### Shear modulus and transverse speed of sound of crystals of space group Pm

Let's look at 7 crystals of space group Pm. We use MACE with MACE-MPA-0 to calculate their shear modulus and transverse speed of sound, and the table sums them up.

```
crystal     shear modulus (GPa)  transverse speed of sound (km/s)
AlIn5SbAs5                   21                               2.0
MgZnCd2S3O                   17                               2.0
Zn3Ag3Sn2                    11                               1.2
K2Y2S3O                      26                               2.9
ZrNi3Si3Ge                   44                               2.7
Ni4Si3Ge                     70                               3.3
MgZnCu2O4                    26                               2.3
```

When the shear modulus goes up, the transverse speed of sound mostly goes up with it. One exception shows up with ZrNi3Si3Ge and K2Y2S3O: ZrNi3Si3Ge has the higher shear modulus (44 GPa against 26 GPa), and still its transverse speed of sound is lower, 2.7 km/s against 2.9 km/s. Ni4Si3Ge has the highest shear modulus in the table, 70 GPa, and Zn3Ag3Sn2 has the lowest, 11 GPa. Group the 3 crystals that contain zinc together, and their mean shear modulus comes to 18 GPa. The rest come to 40 GPa.